**Minimum direct gap and volume per atom in crystals that contain oxygen**

Here we look at 10 crystals that contain oxygen. The table shows their minimum direct gap and volume per atom. We calculated these values with PBEsol, using VASP.

```
crystal	structure	minimum direct gap (eV)	volume per atom (Å³)
Ti2SiO6	C222	3.628	17.69
Mg4HfTiO8	C2/m	3.015	11.16
HfTiPb2O6	R3m	2.688	13.11
HfCdO3	R32	2.591	13.01
Na2MoSnO6	R-3	2.505	11.71
Hf2SiSnO8	Imm2	2.493	11.17
HfTi2GeO8	Pmm2	2.205	11.82
GeSn3O8	R3m	1.600	26.62
ScInCu2O4	P312	1.275	13.19
MgZn7O8	C2/m	1.184	9.71
```

The minimum direct gap and the volume per atom do not follow each other in any clear way. Knowing one does not tell you the other in this table. Which crystal has the largest volume per atom? The answer is GeSn3O8, with 26.62 Å³. The smallest volume per atom is found for MgZn7O8, with 9.71 Å³.